In this table, 7 films that contain nitrogen appear with their electron affinity, ionisation energy and band gap. None of the numbers were measured. All were calculated with PBE in GPAW 26.7.0. The geometries come from an earlier relaxation with r2SCAN.

```json
[
  {"crystal": "InN(10-10)", "crystal structure": "wurtzite", "film": "12.4 Å", "electron affinity (eV)": 4.8, "ionisation energy (eV)": 5.11, "band gap (eV)": 0.27},
  {"crystal": "Al3AsPN(11-20)", "crystal structure": "P3m1", "film": "7.3 Å", "electron affinity (eV)": 3.8, "ionisation energy (eV)": 5.15, "band gap (eV)": 1.31},
  {"crystal": "AlGa2N3(100)", "crystal structure": "Imm2", "film": "4.7 Å", "electron affinity (eV)": 4.0, "ionisation energy (eV)": 5.35, "band gap (eV)": 1.38},
  {"crystal": "AlN(110)", "crystal structure": "zinc blende", "film": "20.1 Å", "electron affinity (eV)": 2.9, "ionisation energy (eV)": 5.60, "band gap (eV)": 2.73},
  {"crystal": "NaNO2(110)", "crystal structure": "Imm2", "film": "15.2 Å", "electron affinity (eV)": 3.2, "ionisation energy (eV)": 5.64, "band gap (eV)": 2.41},
  {"crystal": "GaN(110)", "crystal structure": "zinc blende", "film": "11.1 Å", "electron affinity (eV)": 4.1, "ionisation energy (eV)": 5.71, "band gap (eV)": 1.64},
  {"crystal": "BN(110)", "crystal structure": "zinc blende", "film": "6.4 Å", "electron affinity (eV)": 4.2, "ionisation energy (eV)": 6.36, "band gap (eV)": 2.19}
]
```

At the top end of the ionisation energy range stands BN(110) with 6.36 eV. The bottom end is InN(10-10) with 5.11 eV. Sorting by band gap brings out a trend: the ionisation energy is mostly higher where the band gap is larger, even if not in every case. Against this tendency, AlN(110) has a larger band gap than GaN(110) (2.73 eV against 1.64 eV) but a lower ionisation energy (5.60 eV against 5.71 eV).